# Density and volume per atom of crystals of three elements

We calculated the density and volume per atom of 12 crystals of three elements with PBE, using the unnamed code, and the results are collected in the following table.

| crystal | structure | density (g/cm³) | volume per atom (Å³) |
|---|---|---|---|
| Li2TaO3 | P4mm | 3.7 | 18.3 |
| TaTlO4 | P4/mmm | 10.7 | 11.6 |
| HfSn3O8 | Cm | 6.4 | 14.3 |
| CsLi3P2 | P6/mmm | 2.0 | 29.7 |
| Ge3SnN | Pm-3m | 4.0 | 29.1 |
| TiPd3Ge | Pm-3m | 7.1 | 20.5 |
| K3Zn2Bi | P6/mmm | 3.3 | 38.8 |
| CdHgS2 | P-4m2 | 5.9 | 26.4 |
| Li3ReBi | R-3c | 6.7 | 20.6 |
| Sc2GaP3 | P6/mmm | 2.5 | 28.4 |
| Ti2SiGe2 | P6/mmm | 3.5 | 25.2 |
| Zn2BeSe3 | P6/mmm | 3.6 | 28.8 |

As a rule, though not without exceptions, crystals whose density is higher have a smaller volume per atom. Not all crystals follow this pattern. The density is higher for Ge3SnN (4.0 g/cm³) than for Ti2SiGe2 (3.5 g/cm³), whereas the volume per atom of Ge3SnN (29.1 Å³) is larger than that of Ti2SiGe2 (25.2 Å³). A larger volume per atom would by itself lower the density of Ge3SnN. However, its mean atomic mass of 70.1 u, compared with 53.8 u for Ti2SiGe2, more than compensates, and as density is the mean atomic mass divided by the volume per atom, Ge3SnN ends up the denser crystal. The trend is also broken by TiPd3Ge relative to HfSn3O8: despite a higher density (7.1 g/cm³ versus 6.4 g/cm³), TiPd3Ge shows a volume per atom of 20.5 Å³, which is larger than the 14.3 Å³ of HfSn3O8. That TiPd3Ge is denser than HfSn3O8 while occupying more volume per atom is explained by the average atomic mass, which is 88.0 u for TiPd3Ge against 55.2 u for HfSn3O8. Because density is the mean atomic mass over the volume per atom, the heavier atoms fully account for the result. The volume per atom is largest for K3Zn2Bi (38.8 Å³) and smallest for TaTlO4 (11.6 Å³).